Each row holds one of 11 sheets that contain bismuth. The columns give the ionisation energy, electron affinity and effective electron mass, calculated with r2SCAN in VASP.

```
crystal,ionisation energy (eV),electron affinity (eV),electron mass (mₑ)
GeBiSbTe4,5.14,4.19,0.11
Pb3Bi2Sb4Te12,5.36,4.28,0.11
Pb3BiSb5Te12,5.33,4.28,0.11
BiSbTe3,5.36,4.33,0.11
BiSbTe2S,5.41,4.37,0.12
Bi2Sb2Te4SeS,5.35,4.40,0.12
BiAs5Te7Se2,5.16,4.52,0.15
GeBiSbSe4,5.55,4.74,0.13
BiSbSe3,5.80,4.91,0.14
GeBiSbS4,5.73,4.96,0.17
BiSbS3,6.11,5.02,0.21
```

- BiSbS3 has the highest ionisation energy, with 6.11 eV. GeBiSbTe4 has the lowest, with 5.14 eV.
- In most cases, the crystal with the larger electron affinity also has the higher ionisation energy. Some pairs break this pattern.
- BiAs5Te7Se2 and Pb3Bi2Sb4Te12 go against this tendency. BiAs5Te7Se2 has the larger electron affinity of the two (4.52 eV against 4.28 eV). Yet its ionisation energy is lower (5.16 eV against 5.36 eV).
- The mean ionisation energy is 5.30 eV for the 7 crystals that contain tellurium. It is 5.80 eV for the remaining crystals.